# Mean nearest-neighbour distance and density of crystals of space group P-6m2

The table lists the mean nearest-neighbour distance and density of 7 crystals of space group P-6m2, calculated with PET-OMat-S in UPET. The calculations do not provide the mean atomic mass. It is obtained from the formula of each crystal.

| crystal | mean nearest-neighbour distance (Å) | density (g/cm³) | mean atomic mass (u) |
|---|---|---|---|
| Co4NiGe | 2.32 | 8.9 | 61.2 |
| Ta2MoCN2 | 2.21 | 12.7 | 83.0 |
| Cr3Fe3Ge2 | 2.51 | 8.0 | 58.6 |
| ScZn2Se3F | 2.53 | 5.7 | 61.7 |
| CuAgSn2 | 2.69 | 7.8 | 102.2 |
| ScTiInC | 2.43 | 5.4 | 54.9 |
| Ca2AsBr | 2.94 | 2.9 | 58.7 |

Ta2MoCN2 shows the highest density, 12.7 g/cm³. At the other end, Ca2AsBr has the lowest density, 2.9 g/cm³. On the whole, the density and the mean nearest-neighbour distance move in opposite directions, with a higher density mostly matching a smaller mean nearest-neighbour distance. CuAgSn2 and ScTiInC run against this tendency. CuAgSn2 has the higher density of the two (7.8 g/cm³ against 5.4 g/cm³), yet its mean nearest-neighbour distance is larger (2.69 Å against 2.43 Å).

Whether all of these crystals can be made is not settled by such calculations. Some of them exist only on paper.